We report here the Poisson's ratio, shear modulus and Debye temperature of 11 crystals that contain tin, as calculated at the r2SCAN level in the unnamed code.

```
crystal                    Poisson's ratio  shear modulus (GPa)  elastic Debye temperature (K)
ZnAg2SnS4 (I-42m)                     0.37                 18.0                          228.9
InAu2Sn (P-6m2)                       0.38                 22.7                          166.7
AuSn (NiAs type)                      0.38                 22.7                          166.9
ZnCuAgSnS4 (I-4)                      0.35                 23.9                          271.6
Cu2ZnSnS4 (I-42m)                     0.32                 31.9                          324.2
PtSn (NiAs type)                      0.35                 48.6                          238.9
BaSnO3 (cubic perovskite)             0.23                102.7                          517.1
Ba2TiSnO6 (Fm-3m)                     0.24                108.0                          559.6
Si2GeSn3N8 (Cm)                       0.27                120.8                          645.3
Ge3Sn3N8 (Imm2)                       0.25                124.9                          615.8
SiGe2Sn3N8 (Cm)                       0.25                130.5                          648.0
```

A higher Debye temperature is, on the whole, accompanied by a higher shear modulus. The comparison of ZnAg2SnS4 with InAu2Sn runs counter to this trend. Although ZnAg2SnS4 has the higher Debye temperature of the two (228.9 K against 166.7 K), its shear modulus is lower (18.0 GPa against 22.7 GPa).